Here we collect 13 crystals that contain phosphorus together with their shear modulus, volume per atom, elastic constant C12 and elastic constant C13. Every value was calculated with SevenNet-0, using SevenNet.

```
crystal	structure	shear modulus (GPa)	volume per atom (Å³)	C12 (GPa)	C13 (GPa)
Al3InSb2P2	R3m	21	26.84	42	34
In6AsP5	R3	27	26.73	40	35
AlGa5As5P	P3m1	29	23.24	46	38
Al2Ga5As6P	R3m	29	23.24	45	41
Zr10Al3P3	P-62m	29	19.76	104	69
Mg6As3P	R-3m	30	23.58	35	34
AlGa2AsP2	P3m1	31	21.66	53	49
Al3Ga2As4P	R3m	32	23.05	47	41
Al6AsP5	P-4m2	32	21.22	51	70
Al7As6P	R3m	36	23.09	49	43
CoNiP2	P-3m1	38	11.96	259	155
B8AsP3N4	R3m	80	8.90	331	87
HfTiPC	P4/mmm	109	14.63	210	47
```

The shear modulus and the volume per atom tend to move in opposite directions: crystals with a higher shear modulus usually have a smaller volume per atom. One exception: Al7As6P has a higher shear modulus than Zr10Al3P3 (36 GPa against 29 GPa), while its volume per atom is larger (23.09 Å³ against 19.76 Å³). The shear modulus ranges from 21 GPa for Al3InSb2P2 up to 109 GPa for HfTiPC. Some of these crystals exist only on paper, and calculations like these do not show which of them can be made.